## Calculated effective hole mass and band gap for crystals of three elements

This table holds the calculated effective hole mass and band gap of 6 crystals of three elements. The calculations were done in SIESTA 5.4.2 at the PBE+SOC level. The crystal structures had been relaxed with PBEsol before these calculations.

| crystal | hole mass (mₑ) | band gap (eV) |
|---|---|---|
| MgCdSe2 (P3m1) | 0.35 | 1.459 |
| Si2SnO6 (C2) | 2.96 | 3.367 |
| Ga2InP3 (I-4m2) | 0.23 | 1.353 |
| MgCdTe2 (P3m1) | 0.26 | 1.266 |
| TiSi2O6 (C2) | 2.76 | 4.252 |
| ZnCdSe2 (P3m1) | 0.23 | 0.828 |

The 3 crystals that contain cadmium have a mean effective hole mass of 0.28 mₑ, while the others average 1.98 mₑ. Crystals with a larger effective hole mass mostly have a larger band gap as well. This does not hold for Si2SnO6 and TiSi2O6. The effective hole mass of Si2SnO6 is larger (2.96 mₑ against 2.76 mₑ), but its band gap of 3.367 eV is smaller than the 4.252 eV of TiSi2O6.